### Crystals of space group R-3m and their elastic constant C13, elastic constant C12 and density

Each row is one of 10 crystals of space group R-3m. The columns give the elastic constant C13, elastic constant C12 and density. These were calculated in MACE 0.3.16 with MACE-MPA-0.

```
crystal	C13 (GPa)	C12 (GPa)	density (g/cm³)
HgPbTe2	32	45	8.60
ZrNiSi4	67	68	4.58
HfNiSi4	75	69	6.23
TiNiSi4	60	74	4.10
Mg6CuS7	43	86	2.94
Cu3Au3Sn2	80	96	12.20
ScIn3Cd2O8	87	100	6.19
Fe3Pd2	90	110	9.17
Co3Pd2	98	127	9.95
Ti4FeCuIr2	120	151	9.89
```

Crystals with a higher elastic constant C13 mostly have a higher elastic constant C12. Compare ZrNiSi4 and Mg6CuS7. ZrNiSi4 has a higher elastic constant C13, 67 GPa against 43 GPa. Yet its elastic constant C12 is lower, 68 GPa against 86 GPa. The largest value of the elastic constant C12 is 151 GPa, for Ti4FeCuIr2. The smallest is 45 GPa, for HgPbTe2. Among the crystals, 3 contain silicon. On average, their elastic constant C12 is 70 GPa. The remaining crystals average 102 GPa. Consider TiNiSi4 74 GPa, ZrNiSi4 68 GPa, HfNiSi4 69 GPa. One element goes down a group from each crystal to the next. The elastic constant C12 does not change in one direction.